**Table of crystals of space group I-4m2 that contain phosphorus with mean nearest-neighbour distance and band gap**

We calculate mean nearest-neighbour distance and band gap for 10 crystals of space group I-4m2 that contain phosphorus with PBE, running Quantum ESPRESSO 7.5, and list the results below.

\begin{tabular}{lrr}
\hline
crystal & mean nearest-neighbour distance (Å) & band gap (eV) \\
\hline
GaIn2Sb2P & 2.660 & 0.000 \\
BaGaCuP2 & 2.638 & 0.000 \\
In2BSb2P & 2.489 & 0.000 \\
AlIn2P3 & 2.486 & 1.135 \\
CaCoPdP2 & 2.469 & 0.000 \\
Al5As2P3 & 2.417 & 1.474 \\
Al5AsP4 & 2.397 & 1.526 \\
In2BAs2P & 2.389 & 0.000 \\
Al4GaP5 & 2.383 & 1.627 \\
AlGa4P5 & 2.382 & 1.615 \\
\hline
\end{tabular}

We see a general tendency for a larger mean nearest-neighbour distance to go with a smaller band gap. Compare AlIn2P3 with In2BAs2P: the mean nearest-neighbour distance of AlIn2P3 is larger (2.486 Å against 2.389 Å), and still its band gap is larger, at 1.135 eV against 0.000 eV.

The mean nearest-neighbour distance spans from 2.382 Å for AlGa4P5 to 2.660 Å for GaIn2Sb2P. In2BAs2P and AlGa4P5 have nearly the same mean nearest-neighbour distance (2.389 Å and 2.382 Å), but their band gap differs clearly: 0.000 eV against 1.615 eV.